**Calculated density, formation energy and mean nearest-neighbour distance of crystals of two elements**

This table collects PBEsol results for the density, formation energy and mean nearest-neighbour distance of 8 crystals of two elements. I performed the calculations with GPAW 26.7.0. I list the mean atomic mass for reference. It follows from the chemical formula rather than from the calculations.

```
crystal  structure  density (g/cm³)  formation energy (eV/atom)  mean atomic mass (u)  mean nearest-neighbour distance (Å)
MgCo       WC type             4.98                       0.344                    42                               2.6531
Ni3Pd         Cmmm            10.10                       0.060                    71                               2.5348
TaP       wurtzite             9.43                      −0.090                   106                               2.4048
VW2         I4/mmm            15.73                      −0.093                   140                               2.6640
MoGe2         Pnma             8.63                      −0.265                    80                               2.5772
PtTe2    CdI2 type            10.34                      −0.421                   150                               2.6913
Zr5Bi4    P6_3/mcm            10.34                      −0.431                   144                               2.9608
LaB6         Pm-3m             4.81                      −0.560                    29                               1.8461
```

Zr5Bi4 shows the largest mean nearest-neighbour distance in the table, 2.9608 Å, while LaB6 shows the smallest, 1.8461 Å. Crystals with a larger mean nearest-neighbour distance tend to have a higher mean atomic mass as well. An exception: MgCo has a larger mean nearest-neighbour distance than TaP (2.6531 Å against 2.4048 Å), yet its mean atomic mass of 42 u is lower than the 106 u of TaP. For MgCo and PtTe2, the mean atomic masses (42 u and 150 u) differ clearly, although the mean nearest-neighbour distances (2.6531 Å and 2.6913 Å) are nearly the same.